# Computed volume per atom, maximum zone-centre phonon frequency without LO shift and density for crystals of space group Pmm2

For 14 crystals of space group Pmm2, the volume per atom, maximum zone-centre phonon frequency without LO shift and density were calculated with SevenNet-l3i5 using SevenNet 0.13.0 and are given below. The mean atomic mass is not a calculated result but follows directly from the formula.

```
crystal      volume per atom (Å³)  max. phonon at Γ, no LO shift (cm⁻¹)  mean atomic mass (u)  density (g/cm³)
Cu5AuSn2                   15.442                                 198.2                 94.02             10.1
Zr2HfNbSe8                 23.813                                 234.8                 90.47              6.3
Cd8Te3Se3S2                27.048                                 256.0                 98.94              6.1
Al3GaSb2As2                27.076                                 337.1                 68.00              4.2
AlBiAsP                    28.228                                 381.9                 85.46              5.0
HfTi2WSi4                  15.735                                 408.4                 71.30              7.5
LiZrNbAu                   18.323                                 424.5                 97.01              8.8
Zr2HfMoN4                  11.697                                 519.3                 64.11              9.1
Al3BAs2P2                  19.307                                 618.2                 37.94              3.3
BaZr2GeO6                  15.160                                 680.2                 48.84              5.3
ZrHfPb2O6                  14.859                                 690.0                 78.01              8.7
ZrHfGe2O8                  10.367                                 702.1                 45.25              7.2
CaZr2PbO6                  15.009                                 715.1                 52.57              5.8
CrW3O12                    14.094                                1038.0                 49.72              5.9
```

- In general, the maximum zone-centre phonon frequency without LO shift is lower where the mean atomic mass is higher.
- CaZr2PbO6 and Al3BAs2P2 run against this tendency. The mean atomic mass is 52.57 u for CaZr2PbO6 and 37.94 u for Al3BAs2P2, but the maximum zone-centre phonon frequency without LO shift of CaZr2PbO6, 715.1 cm⁻¹, is higher than that of Al3BAs2P2, 618.2 cm⁻¹.
- A similar mean atomic mass does not imply a similar maximum zone-centre phonon frequency without LO shift: BaZr2GeO6 and CrW3O12 have 48.84 u and 49.72 u in the first, but 680.2 cm⁻¹ and 1038.0 cm⁻¹ in the second.
- The mean maximum zone-centre phonon frequency without LO shift is 765.1 cm⁻¹ for the 5 crystals that contain oxygen and 375.4 cm⁻¹ for all others.
- Of the crystals listed, CrW3O12 has the highest maximum zone-centre phonon frequency without LO shift (1038.0 cm⁻¹) and Cu5AuSn2 the lowest (198.2 cm⁻¹).